The table lists the maximum atomic spin moment and maximum gap near the Fermi level of 17 point defects in crystals that contain oxygen, as calculated with PBE+D3 in CP2K. Prior to these calculations, the structures were relaxed with PBE.

```
crystal,crystal structure,defect,max. spin moment of an atom (μB),max. gap near the Fermi level (eV)
Al2O3,R-3c,"Zn-doped, cell of 40 atoms",0.124,5.19
SiO2,P3_221,"N-doped, cell of 27 atoms",0.910,4.28
CsRbCl2O6,R3m,"Te-doped, cell of 30 atoms",0.244,3.92
CaLaAlO4,I4mm,"Ca vacancy, cell of 34 atoms",0.198,3.17
ZnCO3,R-3c,"Sb-doped, cell of 40 atoms",0.847,2.94
Al3GaO6,R3,"Ge-doped, cell of 40 atoms",0.613,2.93
NaLi7O4,P-43m,"Cd-doped, cell of 48 atoms",0.504,2.93
MgSO4,Cmcm,25% Cu,0.795,2.63
Al2P3H3O9,P6_3/m,"Cl-doped, cell of 34 atoms",0.569,2.61
Sr2CaO3,P-3m1,"N-doped, −2.4% biaxial strain in the (0001) plane, cell of 24 atoms",0.892,2.41
Ba2I2O,Ibam,12.5% Se,0.734,2.41
NaMgBO3,C2/c,"Ge-doped, cell of 36 atoms",0.670,1.90
SiGe2PbO8,C2,6.25% N,1.000,1.66
MgCdSn2O6,R3,"Mg vacancy, cell of 39 atoms",0.181,1.57
Zn2GeSnO6,R3,"Zn-on-Sn antisite, cell of 40 atoms",0.218,1.18
AlInO3,R32,16.7% N,0.823,0.98
BaSnO3,Cmmm,"Ba vacancy, −1.2% biaxial strain in the (110) plane, cell of 29 atoms",0.159,0.30
```

The maximum atomic spin moment cannot be told from the maximum gap near the Fermi level here, since no clear relation between the two is found. A mean maximum atomic spin moment of 0.186 μB is found for the 3 crystals that contain tin, compared with 0.637 μB for the rest.